Calculated maximum gap near the Fermi level and defect formation energy of point defects in crystals that contain copper

The following table gives the maximum gap near the Fermi level and defect formation energy for 11 point defects in crystals that contain copper. Every entry is the result of a PBE calculation performed with Quantum ESPRESSO 7.5.

```
crystal,crystal structure,defect,max. gap near the Fermi level (eV),defect formation energy (eV)
CaCuF4,I4/mcm,"Ca-on-Cu antisite, cell of 24 atoms",3.05,-6.5
BaCuB2O5,C2,"O vacancy (site 1 of 3), cell of 26 atoms",2.29,5.3
AlGaCu2O4,P-3m1,"Ga-on-Al antisite, cell of 32 atoms",1.14,2.9
KNb2CuO6,R32,"Cu vacancy, cell of 39 atoms",1.12,-0.8
CuP2,P2_1/c,"Cu vacancy, cell of 23 atoms",0.77,0.4
AlCuSe2,I-42d,"Al-on-Cu antisite, cell of 32 atoms",0.68,2.2
ScInCu2O4,P2/m,"In-on-Cu antisite (site 2 of 2), cell of 32 atoms",0.65,0.4
NaCuSe,Cmme,"Se vacancy, +0.8% biaxial strain in the (110) plane, cell of 23 atoms",0.63,2.2
CuRhO2,R-3m,"Cu vacancy, cell of 27 atoms",0.58,0.6
InCu7O4,C2/m,"Cu vacancy (site 3 of 4), cell of 23 atoms",0.53,0.3
AlInCu2O4,R-3m,"Cu-on-Al antisite, cell of 32 atoms",0.40,5.7
```

The defect formation energy ranges from -6.5 eV for the Ca-on-Cu antisite in CaCuF4 to 5.7 eV for the Cu-on-Al antisite in AlInCu2O4. The maximum gap near the Fermi level gives little indication of the defect formation energy here. The two do not appear to be related in any clear way. All defect energies refer to neutral defects, with atoms exchanged with the pure elements.